For 7 crystals that contain silicon, we calculate the band gap and effective electron mass with BLYP, running the calculations in SIESTA 5.4.2, and collect the results in the table below. A prior relaxation with PBEsol fixes the crystal structures used here. The mean atomic mass does not come from the calculations. It follows directly from the chemical formula.

\begin{tabular}{lrrrr}
\hline
crystal & structure & band gap (eV) & electron mass (mₑ) & mean atomic mass (u) \\
\hline
Si4PbC5 & I-4m2 & 1.1 & 0.35 & 38.0 \\
SiSn3O8 & Pmmm & 1.0 & 0.21 & 42.7 \\
MgSiO3 & R-3 & 6.3 & 0.40 & 20.1 \\
Hf3SiO8 & Pmm2 & 2.9 & 0.55 & 57.6 \\
Mg2SiO4 & P-3m1 & 4.9 & 0.41 & 20.1 \\
SiC & R3m & 2.3 & 0.37 & 20.0 \\
Si4SnC5 & I-4m2 & 1.4 & 0.31 & 29.1 \\
\hline
\end{tabular}

Crystals with a larger effective electron mass mostly have a larger band gap as well. The trend does not hold for Hf3SiO8 and MgSiO3. The effective electron mass of Hf3SiO8 (0.55 mₑ) exceeds that of MgSiO3 (0.40 mₑ), while the band gap of Hf3SiO8 (2.9 eV) is smaller than the 6.3 eV of MgSiO3. The band gap ranges from 1.0 eV for SiSn3O8 up to 6.3 eV for MgSiO3. Split the table in two: 4 crystals contain oxygen and average a band gap of 3.8 eV, and the remaining ones average 1.6 eV.